Each row of the table is one of 10 point defects in crystals that contain molybdenum. The columns give the change in volume per atom, gap between filled and empty levels and distance to the site's neighbours from r2SCAN calculations. The unnamed code was used for all of them.

| crystal | crystal structure | defect | change in volume (%) | gap between filled and empty levels (eV) | mean distance to neighbours (Å) |
|---|---|---|---|---|---|
| InMo3Se3 | P6_3/m | 8.33% Cl | 0.09 | 0.00 | 2.64 |
| Mo3Se4 | R-3 | W-doped, cell of 28 atoms | -0.10 | 0.00 | 2.64 |
| InMo3Te3 | P6_3/m | 16.7% Se | -1.80 | 0.00 | 2.67 |
| Ba2CaMoO6 | I4/m | La-doped, cell of 30 atoms | -0.93 | 0.00 | 2.91 |
| Na2MoO4 | spinel | Ta-doped, cell of 28 atoms | 1.22 | 0.00 | 1.86 |
| MgMoO4 | C2/m | Cu-doped, cell of 24 atoms | -0.70 | 0.79 | 2.08 |
| MoBi6O12 | R-3 | 8.33% S | 8.95 | 1.95 | 2.68 |
| Sr3MoO6 | P2_1/c | S-doped, cell of 40 atoms | 2.12 | 2.21 | 2.53 |
| CaMoO4 | I4_1/a | W-doped, cell of 48 atoms | 0.05 | 3.84 | 1.79 |
| BaMoO4 | I4_1/a | 25% Sr | -3.17 | 4.41 | 2.67 |

The distance to the site's neighbours does not follow the gap between filled and empty levels in any clear way. Neither rises nor falls with the other. Consider the 7 crystals that contain oxygen. Their gap between filled and empty levels averages 1.89 eV. For all other crystals, the average is 0.00 eV.